This section reports calculated ionisation energy and band gap for 14 films that contain carbon. All values come from HSE06@PBE calculations carried out in GPAW 26.7.0. Structural relaxation was carried out separately, with r2SCAN, before the present calculations were run.

| crystal | crystal structure | film | ionisation energy (eV) | band gap (eV) |
|---|---|---|---|---|
| CO2(100) | P4_12_12 | 8.1 Å | 9.62 | 6.89 |
| BaMgC2O6(11-20) | R-3m | 7.5 Å | 7.82 | 5.73 |
| Al4CO4(010) | Cmc2_1 | 8.6 Å | 6.79 | 2.18 |
| CsCSN(100) | Pnma | 4.0 Å | 6.57 | 5.18 |
| SiC(11-20) | wurtzite | 6.2 Å, H-capped | 5.90 | 4.43 |
| SrC2(110) | I4/mmm | 5.8 Å | 5.54 | 3.26 |
| LaCO(010) | C2/m | 7.9 Å | 5.42 | 4.48 |
| GeSiC2(100) | P-4m2 | 11.0 Å, H-capped | 5.24 | 2.78 |
| K4HfCS6(010) | Imm2 | 5.7 Å | 4.66 | 2.90 |
| LiBC(11-20) | P6_3/mmc | 4.1 Å | 4.14 | 0.91 |
| Na2PtC2(11-20) | P-3m1 | 9.1 Å | 4.09 | 0.85 |
| Rb2PdC2(11-20) | P-3m1 | 10.7 Å | 3.19 | 2.01 |
| Rb2PtC2(11-20) | P-3m1 | 11.0 Å | 2.69 | 1.54 |
| Cs2PtC2(11-20) | P-3m1 | 11.5 Å | 2.58 | 1.56 |

In terms of band gap, CO2(100) (6.89 eV) and Na2PtC2(11-20) (0.85 eV) mark the two ends of the range. As a rule, though not without exceptions, the crystals with a larger band gap are also those with a higher ionisation energy. One departure from the trend involves LaCO(010) and Al4CO4(010). The band gap is 4.48 eV for LaCO(010) and 2.18 eV for Al4CO4(010), whereas the ionisation energy is 5.42 eV and 6.79 eV respectively, so the ionisation energy of LaCO(010) is lower despite its larger band gap. The 3 crystals that contain platinum have a mean band gap of 1.32 eV, against 3.70 eV for the rest.